The birefringence and refractive index of 6 crystals that contain tin fill the table below. None of these numbers is measured. VASP 6.6.1 computes them all with LDA. Before these calculations, r2SCAN relaxes the crystal structures.

```
crystal    structure  birefringence, extraordinary less ordinary index  long-wavelength refractive index
SnO2          P3_221                                            0.0413                              1.94
CaSnO3           R-3                                           -0.0814                              1.95
Zn2SiSnO6         R3                                           -0.0289                              2.08
CaMgSn2O6         R3                                           -0.1057                              1.97
ZnSnO3           R-3                                           -0.0632                              2.17
MgSnO3           R-3                                           -0.0927                              1.95
```

This set of crystals reveals no clear connection between the birefringence and the refractive index. No crystal here has a refractive index above that of ZnSnO3, 2.17, and none falls below that of SnO2, 1.94.